**Crystals that contain calcium: calculated refractive index, mean nearest-neighbour distance and static permittivity**

Listed below are 6 crystals that contain calcium with their refractive index, mean nearest-neighbour distance and static permittivity, all calculated with PBEsol in VASP 6.6.1.

```
crystal	structure	long-wavelength refractive index	mean nearest-neighbour distance (Å)	static relative permittivity
CaSiF6	Fm-3m	1.36	1.77	4.4
K2CaH4	I4/mmm	1.74	2.34	15.1
CaBrCl	P-42_1m	1.75	2.75	7.7
BaCaZr2O6	Pmm2	2.16	2.16	37.2
CaSc2TiO6	Imm2	2.17	1.96	28.3
CaTiO3	Pnma	2.52	2.03	506.1
```

Between mean nearest-neighbour distance and refractive index, the table shows no evident link. CaBrCl has the largest mean nearest-neighbour distance in the table, at 2.75 Å, and CaSiF6 the smallest, at 1.77 Å.